For 14 crystals of space group I4/mcm, the formation energy and volume per atom were calculated with PBE, using VASP 6.6.1. The values are collected below. Unlike the other columns, the mean atomic mass comes from the formula, not from the calculations.

| crystal | formation energy (eV/atom) | volume per atom (Å³) | mean atomic mass (u) |
|---|---|---|---|
| KMn4Sn2 | 0.206 | 20.0 | 71 |
| Nb5Ge3 | −0.492 | 17.0 | 85 |
| SmCo9Si4 | −0.485 | 12.2 | 57 |
| Mg2Ni | −0.176 | 17.3 | 36 |
| MgRuSn4 | −0.194 | 22.2 | 100 |
| MgGa4Ni | −0.189 | 17.0 | 60 |
| Nb5Sn3 | −0.061 | 19.7 | 103 |
| Sc2Co | −0.255 | 18.6 | 50 |
| CaTaO3 | −2.814 | 12.7 | 54 |
| Ti5NiAs2 | −0.704 | 15.4 | 56 |
| HoNiSi4 | −0.325 | 16.6 | 56 |
| Ca5CdFe2 | 0.095 | 29.2 | 53 |
| Ta5Si3 | −0.609 | 16.0 | 124 |
| Ni2B | −0.291 | 8.8 | 43 |

On the whole, the formation energy rises with the volume per atom: where the volume per atom is larger, the formation energy tends to be higher too. One case against the tendency: Ta5Si3 has a volume per atom of 16.0 Å³ and Ni2B one of 8.8 Å³, but the formation energy of Ta5Si3 (−0.609 eV/atom) is lower than that of Ni2B (−0.291 eV/atom). A further case is MgRuSn4 compared with Mg2Ni. Although MgRuSn4 has the larger volume per atom of the two, at 22.2 Å³ against 17.3 Å³, it shows the lower formation energy, −0.194 eV/atom against −0.176 eV/atom. The largest volume per atom in the set belongs to Ca5CdFe2 at 29.2 Å³, the smallest to Ni2B at 8.8 Å³.